Below, 10 single layers that contain tellurium are compared by their work function and mean nearest-neighbour distance. Every entry is a calculated result, obtained with PBEsol in GPAW 26.7.0.

| crystal | work function (eV) | mean nearest-neighbour distance (Å) |
|---|---|---|
| Zr2Ti2Te3Se5 | 5.10 | 2.61 |
| InSbTe3 | 5.09 | 2.95 |
| ZrHfTe2S2 | 5.09 | 2.65 |
| TaTeSe | 5.01 | 2.64 |
| ZrHfTeSe2S | 4.99 | 2.63 |
| ZrHfTe2Se2 | 4.88 | 2.72 |
| AsPTeC2 | 4.76 | 1.99 |
| HfSiTe | 4.66 | 2.74 |
| PtSnTe2S2 | 4.53 | 2.53 |
| ReTe2 | 3.83 | 2.67 |

The work function and the mean nearest-neighbour distance appear to vary independently of each other within this set.